For 16 crystals of three elements, the effective hole mass and band gap were calculated with rSCAN, using GPAW 26.7.0. The results are given in the table below. Structural relaxation was done in advance with PBEsol, and these calculations start from the relaxed structures.

```
crystal            hole mass (mₑ)  band gap (eV)
Al3GaP4 (P-43m)              0.33            1.9
Na2HCl (P4/mmm)              1.38            4.0
LiInO2 (I4_1/amd)            0.97            2.5
TlCuO (Cmcm)                 0.64            0.5
Na4H3Cl (Pm-3m)              1.47            3.9
Lu2H2C (I-4m2)               0.49            0.6
LiGaS2 (P-3m1)               0.54            1.8
KLi3I4 (Pm-3m)               0.76            4.4
Ba2SrCl6 (P-62m)             1.21            4.8
Bi3AsS3 (R3m)                0.66            1.3
AlInO3 (P6_3/mmc)            1.49            3.0
MgZnO2 (R-3m)                1.10            3.4
K3LiI4 (Pm-3m)               0.95            4.1
MgCdTe2 (P-4m2)              0.33            2.0
Sr4TeSe3 (Pm-3m)             0.42            2.4
AlIn2N3 (P3m1)               0.26            0.7
```

Of the crystals in the table, AlInO3 has the largest effective hole mass, at 1.49 mₑ, and AlIn2N3 has the smallest, at 0.26 mₑ. The effective hole mass and the band gap mostly move in the same direction. A crystal with a larger effective hole mass usually also has a larger band gap.

One exception: AlInO3 has a larger effective hole mass than KLi3I4 (1.49 mₑ against 0.76 mₑ), while the band gap of AlInO3 is smaller (3.0 eV against 4.4 eV). The 3 crystals that contain chlorine have a mean effective hole mass of 1.35 mₑ. For the others, the mean is 0.69 mₑ.